# Crystals that contain silver and their onset of strong absorption and mean nearest-neighbour distance

The table below gives the onset of strong absorption and mean nearest-neighbour distance of 10 crystals that contain silver. All values come from PBEsol calculations carried out in GPAW 26.7.0.

```
crystal              onset of absorption above 10 per μm (eV)  mean nearest-neighbour distance (Å)
ScAg2SbS4 (P2/m)                                         1.30                               2.6466
ZrZnAg2Se4 (I-42m)                                       2.00                               2.5025
Mg2InAgS4 (I-42m)                                        2.81                               2.4575
AlAgSe2 (I-42d)                                          2.63                               2.4565
ZrZnCuAgSe4 (I-4)                                        1.80                               2.4445
Mg4GaInAg2S8 (Amm2)                                      2.88                               2.4057
MgCuAgSiSe4 (I-4)                                        1.97                               2.3896
ZnCuAgSiSe4 (I-4)                                        1.65                               2.3776
AgGaS2 (I-42d)                                           2.30                               2.3558
AlAgO2 (R-3m)                                            2.81                               1.9668
```

Among these crystals, Mg4GaInAg2S8 has the highest onset of strong absorption, 2.88 eV, and ScAg2SbS4 the lowest, 1.30 eV. We find no clear connection between the mean nearest-neighbour distance and the onset of strong absorption of these crystals. The mean nearest-neighbour distance hardly separates ZnCuAgSiSe4 from AgGaS2 (2.3776 Å against 2.3558 Å), but the onset of strong absorption does: 1.65 eV for ZnCuAgSiSe4, 2.30 eV for AgGaS2.